Table of transverse speed of sound, Young's modulus, Poisson's ratio and density for crystals with the Heusler structure that contain copper

The table lists the transverse speed of sound, Young's modulus, Poisson's ratio and density of 14 crystals with the Heusler structure that contain copper. All values were calculated with PBEsol in VASP 6.6.1.

| crystal | transverse speed of sound (km/s) | Young's modulus (GPa) | Poisson's ratio | density (g/cm³) |
|---|---|---|---|---|
| Y2ZnCu | 2.38 | 89 | 0.2933 | 6.073 |
| ScInCu2 | 2.61 | 134 | 0.2989 | 7.544 |
| ScAlCu2 | 3.05 | 139 | 0.3045 | 5.729 |
| YInCu2 | 2.34 | 112 | 0.3079 | 7.857 |
| Al2NiCu | 3.35 | 175 | 0.3099 | 5.973 |
| ZrInCu2 | 2.54 | 147 | 0.3157 | 8.658 |
| HfInCu2 | 2.25 | 148 | 0.3216 | 11.111 |
| YCu2Sn | 2.21 | 103 | 0.3269 | 7.959 |
| HfAlCu2 | 2.40 | 147 | 0.3333 | 9.571 |
| ZrAlCu2 | 2.73 | 138 | 0.3365 | 6.919 |
| ScGaCu2 | 2.48 | 116 | 0.3385 | 7.069 |
| ZrZnCu2 | 2.38 | 125 | 0.3498 | 8.186 |
| HfZnCu2 | 2.08 | 128 | 0.3537 | 10.929 |
| NbAlCu2 | 2.39 | 117 | 0.3825 | 7.438 |

No crystal in the table has a density above that of HfInCu2, which is 11.111 g/cm³. None has a density below that of ScAlCu2, which is 5.729 g/cm³. Crystals with a higher density mostly have a lower transverse speed of sound. ZrInCu2 and Y2ZnCu form an exception. ZrInCu2 has the higher density of the two, with 8.658 g/cm³ against 6.073 g/cm³. Its transverse speed of sound, however, is higher, with 2.54 km/s against 2.38 km/s. The tendency also fails for HfAlCu2 and YInCu2. Here HfAlCu2 has a higher density (9.571 g/cm³ versus 7.857 g/cm³). Its transverse speed of sound, however, is higher (2.40 km/s versus 2.34 km/s). In density, Y2ZnCu and Al2NiCu hardly differ (6.073 g/cm³ and 5.973 g/cm³). In transverse speed of sound they differ clearly (2.38 km/s and 3.35 km/s). The 3 crystals that contain hafnium have a mean density of 10.537 g/cm³. The remaining crystals have a mean of 7.219 g/cm³.